So what's in the table: 18 films that contain aluminium, with minimum direct gap, electron affinity and ionisation energy for each, worked out using WC in GPAW. The geometries come from an earlier relaxation with PBE.

```
crystal            crystal structure                    film  minimum direct gap (eV)  electron affinity (eV)  ionisation energy (eV)
Al2InSb2As(11-20)               P3m1                   6.6 Å                    0.341                   4.740                    4.99
GaAlN2(11-20)                    R3m                   9.5 Å                    2.079                   3.772                    5.75
AlInBiSb(11-20)                  R3m                   9.2 Å                    0.735                   3.916                    4.55
AlGa2P2N(100)                   Imm2                   7.3 Å                    0.417                   4.747                    5.16
NbAlO4(001)                     C2/m                  18.7 Å                    3.064                   4.019                    7.00
AlGaO3(0001)                     R-3                   4.5 Å                    2.734                   3.275                    6.01
AlGaSbP(11-20)                   R3m                   8.3 Å                    1.072                   4.099                    5.05
AlGaInP3(11-20)                 P3m1                   6.0 Å                    0.709                   4.890                    5.51
AlBPN(11-20)                    P3m1                   9.5 Å                    1.586                   3.498                    5.08
AlGaPN(11-20)                    R3m                   5.3 Å                    0.799                   4.678                    5.30
TaAlO4(001)                     C2/m                   6.2 Å                    4.264                   2.617                    6.88
Al3AsP2(010)                    Imm2                  11.8 Å                    1.561                   4.477                    5.49
Ga3AlN4(11-20)                  P3m1                   6.4 Å                    1.964                   3.977                    5.94
Al6As5P(10-10)                  P31m                  12.0 Å                    1.675                   3.780                    5.34
AlGa2Sb2As(100)                 Imm2                   8.6 Å                    0.515                   4.088                    4.60
Al2Ga3N5(110)                      –  8 Å, Al at the surface                    1.888                   3.925                    5.38
Al3SbAs2(11-20)                 P3m1                   4.2 Å                    1.926                   3.568                    5.36
LiAlO2(001)                 P4_12_12                   6.3 Å                    3.822                   2.517                    6.34
```

In most cases, a crystal with a higher ionisation energy also has a larger minimum direct gap. One exception is AlGaInP3(11-20) against AlBPN(11-20): AlGaInP3(11-20) has the higher ionisation energy (5.51 eV versus 5.08 eV), but its minimum direct gap is smaller, 0.709 eV versus 1.586 eV. The range of ionisation energy runs from 4.55 eV for AlInBiSb(11-20) up to 7.00 eV for NbAlO4(001). Take the 4 crystals that contain oxygen: mean ionisation energy 6.56 eV. The others: mean ionisation energy 5.25 eV.